In the table below are the mean nearest-neighbour distance and density of 13 crystals of space group Amm2 that contain phosphorus. These values were not taken from elsewhere but calculated by us with GFN1-xTB in tblite. The column for mean atomic mass is derived from the formulas alone and required no calculation.

| crystal | mean nearest-neighbour distance (Å) | density (g/cm³) | mean atomic mass (u) |
|---|---|---|---|
| In4As3P | 2.6037 | 5.366 | 89.38 |
| Ga4In4As3P5 | 2.4576 | 4.796 | 69.86 |
| AlGa3SbAsP2 | 2.4451 | 4.331 | 61.85 |
| Al2GaInAs3P | 2.4234 | 4.468 | 61.78 |
| Ga3InAsP3 | 2.4430 | 4.368 | 61.48 |
| Al3InAs3P | 2.4028 | 4.151 | 56.44 |
| Al3InAs2P2 | 2.4099 | 3.740 | 50.94 |
| AlGa2InP4 | 2.4201 | 3.678 | 50.64 |
| B4SbP3 | 2.0017 | 4.086 | 32.24 |
| B5SbP6 | 1.9235 | 2.934 | 30.14 |
| ScB5P6 | 1.9038 | 2.566 | 23.74 |
| GaB5P2N4 | 1.5841 | 2.768 | 20.15 |
| GaB5PN5 | 1.5129 | 2.791 | 18.73 |

The mean nearest-neighbour distance ranges from 1.5129 Å for GaB5PN5 up to 2.6037 Å for In4As3P. There is a general tendency for the mean nearest-neighbour distance to be larger where the mean atomic mass is higher, even if not every crystal follows it. This tendency does not hold everywhere. Al3InAs3P has a higher mean atomic mass than AlGa2InP4 (56.44 u against 50.64 u), yet its mean nearest-neighbour distance of 2.4028 Å is smaller than the 2.4201 Å of AlGa2InP4.